Table of effective electron mass, band gap and effective hole mass for crystals that contain phosphorus

The table below lists the effective electron mass, band gap and effective hole mass I have calculated so far for 11 crystals that contain phosphorus, using PBE in PySCF. The column of mean atomic mass is derived from the formula of each crystal rather than calculated.

```
crystal               mean atomic mass (u)  electron mass (mₑ)  band gap (eV)  hole mass (mₑ)
InP (zinc blende)                       73                0.03            0.4             0.1
AlIn2AsP2 (P3m1)                        66                0.05            0.4             0.1
Ba3ZnP2O (P4/mmm)                       79                0.55            0.5             0.3
Al3In3SbAs3P2 (P31m)                    69                0.06            0.6             0.1
AlGaInAsP2 (Pmm2)                       58                0.09            1.0             0.2
BP (zinc blende)                        21                0.31            1.3             0.3
Al3AsP2 (Pmm2)                          36                0.32            1.4             0.4
Al4AsP3 (Amm2)                          34                0.32            1.4             0.3
Al3AsP2 (P3m1)                          36                0.33            1.4             0.3
Al2AsP (R3m)                            40                0.35            1.5             0.3
AlP (zinc blende)                       29                0.32            1.7             0.3
```

Of the crystals in the table, Ba3ZnP2O has the largest effective electron mass (0.55 mₑ) and InP the smallest effective electron mass (0.03 mₑ). On the whole, a larger effective hole mass is mostly found in the crystals whose effective electron mass is larger. The trend does not hold for Ba3ZnP2O and Al3AsP2 (Pmm2). Although the effective electron mass of Ba3ZnP2O is larger (0.55 mₑ compared with 0.32 mₑ), its effective hole mass of 0.3 mₑ is smaller than the 0.4 mₑ of Al3AsP2 (Pmm2). For the 4 entries that contain indium, I get a mean effective electron mass of 0.06 mₑ. The other crystals give a mean of 0.36 mₑ.